Density of states near the Fermi level, work function and surface energy for a set of films that contain rhodium

The following values of the density of states near the Fermi level, work function and surface energy refer to 19 films that contain rhodium and were obtained from PBEsol calculations performed with VASP 6.6.1.

<table>
<tr><th>crystal</th><th>crystal structure</th><th>film</th><th>DOS within 0.2 eV of the Fermi level (states/eV per atom)</th><th>work function (eV)</th><th>surface energy (J/m²)</th></tr>
<tr><td>LiAl2Rh(110)</td><td>Heusler</td><td>8.5 Å</td><td>0.438</td><td>3.9</td><td>1.47</td></tr>
<tr><td>PdRh(110)</td><td>P4/mmm</td><td>9.6 Å</td><td>1.821</td><td>5.2</td><td>2.31</td></tr>
<tr><td>MnRh2Ge(110)</td><td>Heusler</td><td>6.4 Å</td><td>0.763</td><td>4.7</td><td>1.66</td></tr>
<tr><td>CoRh(001)</td><td>P2/m</td><td>6.3 Å</td><td>1.510</td><td>5.1</td><td>2.29</td></tr>
<tr><td>RhRu5(100)</td><td>C2/m</td><td>13.1 Å</td><td>1.234</td><td>5.3</td><td>2.99</td></tr>
<tr><td>Rh2Sn(010)</td><td>Pnma</td><td>8.4 Å</td><td>0.894</td><td>4.6</td><td>1.81</td></tr>
<tr><td>Co2Rh(10-10)</td><td>P-3m1</td><td>8.9 Å</td><td>1.258</td><td>4.9</td><td>2.40</td></tr>
<tr><td>InRh(110)</td><td>CsCl type</td><td>11.3 Å</td><td>0.408</td><td>4.7</td><td>1.25</td></tr>
<tr><td>Al5CoNi2Rh2(100)</td><td>C2/m</td><td>11.7 Å</td><td>0.465</td><td>4.4</td><td>2.03</td></tr>
<tr><td>RhIr3(100)</td><td>I4/mmm</td><td>3.8 Å</td><td>2.030</td><td>5.7</td><td>3.16</td></tr>
<tr><td>VRh2Sn(100)</td><td>I4/mmm</td><td>8.0 Å</td><td>1.103</td><td>4.4</td><td>2.12</td></tr>
<tr><td>Al2RhOs(110)</td><td>Heusler</td><td>8.4 Å</td><td>0.592</td><td>4.9</td><td>2.58</td></tr>
<tr><td>Al3NiPtRh(100)</td><td>Amm2</td><td>4.2 Å</td><td>0.575</td><td>4.9</td><td>1.71</td></tr>
<tr><td>CoPt2Rh(010)</td><td>C2/m</td><td>6.7 Å</td><td>1.586</td><td>4.9</td><td>2.41</td></tr>
<tr><td>Ga2RhRu(110)</td><td>Heusler</td><td>6.3 Å</td><td>0.707</td><td>4.8</td><td>1.92</td></tr>
<tr><td>RhMo(11-20)</td><td>WC type</td><td>6.9 Å</td><td>1.234</td><td>4.3</td><td>3.10</td></tr>
<tr><td>BaRh2AsP(100)</td><td>I4mm</td><td>7.9 Å</td><td>0.346</td><td>3.9</td><td>1.03</td></tr>
<tr><td>RhO2(100)</td><td>rutile</td><td>11.2 Å</td><td>0.837</td><td>6.4</td><td>1.82</td></tr>
<tr><td>LaRh2B2C(100)</td><td>I4/mmm</td><td>7.7 Å</td><td>0.362</td><td>4.0</td><td>2.01</td></tr>
</table>

A tendency can be seen for the density of states near the Fermi level to be higher in those crystals whose work function is larger. An exception is Al3NiPtRh(100) compared with RhMo(11-20): its work function is larger, 4.9 eV against 4.3 eV, yet its density of states near the Fermi level, 0.575 states/eV per atom, is lower than the 1.234 states/eV per atom of RhMo(11-20). A further exception is RhO2(100), whose work function is larger than that of CoPt2Rh(010) (6.4 eV against 4.9 eV), yet whose density of states near the Fermi level, at 0.837 states/eV per atom, is lower than the 1.586 states/eV per atom found for CoPt2Rh(010).